Results for crystals that contain tin: minimum direct gaps

For 17 crystals that contain tin, the minimum direct gaps were calculated with LDA (VWN) using FLEUR, and the results are collected in the table below. Each crystal structure was first relaxed with PBEsol, and the calculations were then performed on the relaxed structures. The mean atomic mass is not a result of the calculations. It follows directly from the chemical formula.

| crystal | structure | minimum direct gap (eV) | mean atomic mass (u) |
|---|---|---|---|
| NbCoSn | half-Heusler | 1.289 | 90.2 |
| CsSnF3 | cubic perovskite | 1.373 | 61.7 |
| TiSnPb2O6 | Fm-3m | 2.594 | 67.7 |
| GeSn3O8 | R-3 | 0.883 | 46.4 |
| HfSnO3 | cubic perovskite | 1.720 | 69.0 |
| SnO2 | P4_2/mnm | 0.857 | 50.2 |
| SnTeO4 | Cmmm | 1.756 | 51.7 |
| ScAuSn | half-Heusler | 1.382 | 120.2 |
| GeSnO4 | I4_1/a | 1.195 | 42.6 |
| SnO2 | Pbcn | 1.178 | 50.2 |
| CaSnO3 | R-3 | 3.325 | 41.4 |
| Si5SnN8 | R-3m | 2.413 | 26.5 |
| HfSnO4 | Cmmm | 2.237 | 60.2 |
| HfSnO4 | I4_1/a | 3.059 | 60.2 |
| RbKSn2O3 | R-3m | 0.927 | 58.6 |
| Si3Ge4Sn | P-43m | 0.176 | 61.7 |
| BaSnO3 | cubic perovskite | 1.235 | 60.8 |

For this set of crystals, the mean atomic mass neither rises nor falls consistently with the minimum direct gap.